The values in this table are work function, surface energy and density of states near the Fermi level for 9 films with (001) faces, calculated in GPAW at the PBE level.

```
crystal       crystal structure    film  work function (eV)  surface energy (J/m²)  DOS within 0.2 eV of the Fermi level (states/eV per atom)
NiSi(001)                  Pnma  14.1 Å                 4.5                   1.92                                                       0.43
CaC2(001)                  Cmcm  11.9 Å                 2.4                   1.03                                                       0.23
NbV2Si6(001)               C222  19.3 Å                 4.2                   2.18                                                       0.61
ScSb(001)             rock salt  11.8 Å                 4.3                   0.52                                                       0.18
W5Mo2(001)                 C2/m  10.5 Å                 3.9                   3.38                                                       0.80
IrW(001)                   Pmma   4.9 Å                 5.1                   2.44                                                       0.96
Al3Ag2(001)                C2/m   5.0 Å                 4.3                   0.88                                                       0.45
Co4Ir(001)                 C2/m  10.7 Å                 4.4                   2.62                                                       1.36
Al2Cu(001)                 C2/m  13.5 Å                 4.1                   0.71                                                       0.32
```

Crystals with a higher surface energy tend to have a higher density of states near the Fermi level as well, though this is a tendency rather than a strict rule. The trend does not hold everywhere. NiSi(001) has a higher surface energy than Al3Ag2(001) (1.92 J/m² vs. 0.88 J/m²), and still its density of states near the Fermi level (0.43 states/eV per atom) is lower than that of Al3Ag2(001) (0.45 states/eV per atom).